## Volume per atom, effective electron mass and band gap of crystals that contain oxygen from calculation

The table below gives the volume per atom, effective electron mass and band gap for 19 crystals that contain oxygen. All values were obtained from AM05 calculations carried out in SIESTA 5.4.2.

| crystal | volume per atom (Å³) | electron mass (mₑ) | band gap (eV) |
|---|---|---|---|
| CO2 (P6_222) | 8.162 | 1.2 | 6.00 |
| KAlSiO4 (P31c) | 14.631 | 0.5 | 4.64 |
| LuGaO3 (R3c) | 11.315 | 0.4 | 3.27 |
| CsNaSeO4 (P-3m1) | 18.552 | 0.6 | 3.08 |
| GeO2 (P6_222) | 16.584 | 0.4 | 2.80 |
| BaSb2O6 (P-31m) | 16.278 | 0.4 | 2.68 |
| CsLi2CuO2 (I4/mmm) | 14.448 | 0.5 | 2.28 |
| HfGeO4 (P-42_1m) | 11.087 | 0.4 | 2.17 |
| NbSn2BiO6 (Amm2) | 17.021 | 0.6 | 2.15 |
| RbLiTa2O6 (Fm-3m) | 12.589 | 0.4 | 2.06 |
| MgHfTiPbO6 (F-43m) | 12.623 | 0.5 | 1.86 |
| MgZnO2 (R3m) | 12.014 | 0.2 | 1.79 |
| SrLi2TaNbO7 (P4/mmm) | 11.902 | 0.4 | 1.47 |
| Li2BiSbO6 (R3) | 12.364 | 0.4 | 1.34 |
| Mg4ZnHgO6 (P-3m1) | 10.307 | 0.4 | 1.31 |
| Cu8SeSO2 (F-43m) | 16.464 | 0.5 | 1.19 |
| NaTiAgO3 (C2/c) | 13.437 | 0.5 | 1.07 |
| TiSiO4 (Cmmm) | 9.166 | 0.8 | 1.01 |
| Li2ScRhO4 (P-3m1) | 12.132 | 1.0 | 0.99 |

We find no evident connection between the band gap and the volume per atom for this set of crystals.